This table holds 12 crystals of four elements. Its columns give the maximum atomic spin moment and density. All values came from PBEsol calculations in GPAW 26.7.0.

```
crystal      structure  max. spin moment of an atom (μB)  density (g/cm³)
MgMn3Cd2Te6     P4/mmm                              4.12             6.60
Mn4TeSeS2        P-6m2                              3.31             6.15
MnFeNiPd          Pmm2                              3.25             9.14
MnCoRu2Ge2        P3m1                              3.01            10.00
FeCoPtMo        P4/nmm                              2.62            12.96
ZrHfCrN3          I4mm                              2.43             9.27
Nb4MnC2S4         P2/m                              1.57             6.30
TiCoNiIr          Pmmm                              0.72            12.13
Ta8NiC4S8         R-3m                              0.51             9.75
Cr4AlSnC2        P-6m2                              0.49             6.74
Al3CoNiRh         Immm                              0.47             6.83
Zr2TiNbO8         Pmmm                              0.26             5.26
```

The maximum atomic spin moment was largest for MgMn3Cd2Te6 (4.12 μB) and smallest for Zr2TiNbO8 (0.26 μB). No clear pattern connected maximum atomic spin moment with density among these crystals. The 5 crystals that contain manganese had a mean maximum atomic spin moment of 3.05 μB. The others averaged 1.07 μB.